# Calculated distance to the site's neighbours and change in volume per atom of cadmium-doped crystals

The table lists the distance to the site's neighbours and change in volume per atom of 7 cadmium-doped crystals, calculated with PBEsol in Quantum ESPRESSO 7.5.

```
crystal  crystal structure                      defect  mean distance to neighbours (Å)  change in volume (%)
InAg3           Cu3Au type  Cd-doped, cell of 32 atoms                            2.918                  -0.2
In7Pt3               Im-3m  Cd-doped, cell of 40 atoms                            2.805                  -0.2
InHgPt                P3m1  Cd-doped, cell of 36 atoms                            2.817                  -0.1
Rh                     fcc  Cd-doped, cell of 27 atoms                            2.724                   1.3
Ti2Zn               I4/mmm  Cd-doped, cell of 27 atoms                            2.857                   1.5
GaIn3N4                 Pm  Cd-doped, cell of 32 atoms                            2.245                   1.9
LiH2N                  I-4  Cd-doped, cell of 32 atoms                            2.297                  18.3
```

Where the change in volume per atom is larger, the distance to the site's neighbours is mostly smaller. Compare Cd-doped Ti2Zn and Cd-doped In7Pt3. The change in volume per atom is larger for Cd-doped Ti2Zn (1.5 %) than for Cd-doped In7Pt3 (-0.2 %), while the distance to the site's neighbours is larger for Cd-doped Ti2Zn (2.857 Å) than for Cd-doped In7Pt3 (2.805 Å). Cd-doped InAg3 shows the largest distance to the site's neighbours of the set, 2.918 Å, and Cd-doped GaIn3N4 the smallest, 2.245 Å.